## Calculated maximum gap near the Fermi level and maximum shift of a host atom of point defects in crystals that contain germanium

The table below lists the maximum gap near the Fermi level and maximum shift of a host atom of 6 point defects in crystals that contain germanium, all of which were calculated with rev-vdW-DF2 in CP2K.

```
crystal     crystal structure                                             defect  max. gap near the Fermi level (eV)  max. shift of a host atom (Å)
GeSb2Se4                  R3m                       Ge vacancy, cell of 27 atoms                                 0.3                            0.2
Ge2TeS                    R3m  Te-on-Ge antisite (6-fold site), cell of 28 atoms                                 0.4                            0.3
Ge2PbTe2Se               P3m1         Te vacancy (6-fold site), cell of 23 atoms                                 0.4                            0.9
Ge2Sb2Te5               P-3m1                       Sb vacancy, cell of 35 atoms                                 0.5                            0.3
Ge2Sb2Se5                   –         Sb-on-Ge antisite, sheet, cell of 36 atoms                                 0.7                            0.1
GeO2                    I-42d                        O vacancy, cell of 23 atoms                                 3.5                            0.4
```

In the present set, the maximum shift of a host atom varies without any clear dependence on the maximum gap near the Fermi level. The mean maximum shift of a host atom amounts to 0.2 Å among the 3 crystals that contain antimony and to 0.5 Å among the remaining ones.